## Crystals of four elements: maximum atomic spin moments

What follows are the calculated maximum atomic spin moments of 19 crystals of four elements. The method was TPSS, and the program was VASP. Before these calculations, the structures had already been relaxed with PBEsol. The mean atomic mass is not a computed result. It follows directly from each formula.

```
crystal	structure	max. spin moment of an atom (μB)	mean atomic mass (u)
TiSi2SnC2	P3m1	0.3	41
HfTi2NbO8	C222	0.3	41
HfTi2NbO8	Cmmm	0.3	41
Fe2Sb2PS	Pm	0.7	70
Sr3LiIrO6	R-3c	1.1	51
HfTi2MoO8	C222	1.3	42
Sr2RuSnO6	I4/m	1.4	49
ZrFe6Si3Ge3	P3m1	1.4	56
CrFe4SiB2	I4/mcm	1.5	41
Sr3VMnO8	R3m	1.6	38
BaNi2As2O8	R-3	1.6	41
Sr3LiRuO6	R-3c	1.9	42
TiNbCrN3	P3m1	2.3	39
FeCoNiPt	Cm	2.8	92
VMnCr4O8	F-43m	3.0	32
Na2Mn2SbAs	P4mm	3.5	59
SrMnSbF	P4/nmm	3.6	71
SrTiFe2O6	R3	3.7	34
GdInCuO4	I4mm	6.7	57
```

The mean maximum atomic spin moment comes to 0.6 μB for the 3 crystals that contain hafnium. It comes to 2.3 μB for all the others. For this set of crystals, the mean atomic mass does not track the maximum atomic spin moment.